We calculated the band gaps of 12 crystals that contain platinum with LAK, using VASP. The results are collected in the table. We did not relax the structures again. They had been relaxed earlier with r2SCAN+D3(BJ). The mean atomic mass needed no calculation beyond the formula.

\begin{tabular}{lrr}
\hline
crystal & band gap (eV) & mean atomic mass (u) \\
\hline
TiPtTe4 (P2/m) & 0.000 & 126 \\
HfPtTe4 (P2/m) & 0.000 & 147 \\
PtSe2 (CdI2 type) & 0.000 & 118 \\
ZrPtAs2Cl2 (P2/m) & 0.000 & 85 \\
Pt4TeSe4S3 (Cm) & 0.000 & 110 \\
Pt2Se3S (P2\_1/m) & 0.209 & 110 \\
Pt2Se3S (P2/m) & 0.285 & 110 \\
PtSeS (P3m1) & 0.361 & 102 \\
ZrPtSn2Se8 (P2/m) & 0.700 & 96 \\
PtSnSe2S2 (P3m1) & 0.858 & 89 \\
PtS2 (CdI2 type) & 0.935 & 86 \\
Pt2Sn2SeS7 (Cm) & 1.398 & 78 \\
\hline
\end{tabular}

ZrPtAs2Cl2 and PtS2 were close in mean atomic mass, at 85 u and 86 u, yet far apart in band gap, at 0.000 eV and 0.935 eV. The mean atomic mass and the band gap mostly moved in opposite directions: where the mean atomic mass was higher, the band gap was usually smaller. The trend did not hold for Pt2Se3S (P2/m) and ZrPtAs2Cl2: Pt2Se3S (P2/m) had the higher mean atomic mass (110 u, against 85 u for ZrPtAs2Cl2), but its band gap, 0.285 eV, was larger than that of ZrPtAs2Cl2, 0.000 eV. The mean band gap was 0.985 eV among the 3 crystals that contain tin and 0.199 eV among the rest. Some of these crystals exist only on paper, and calculations of this kind do not tell whether they can be made.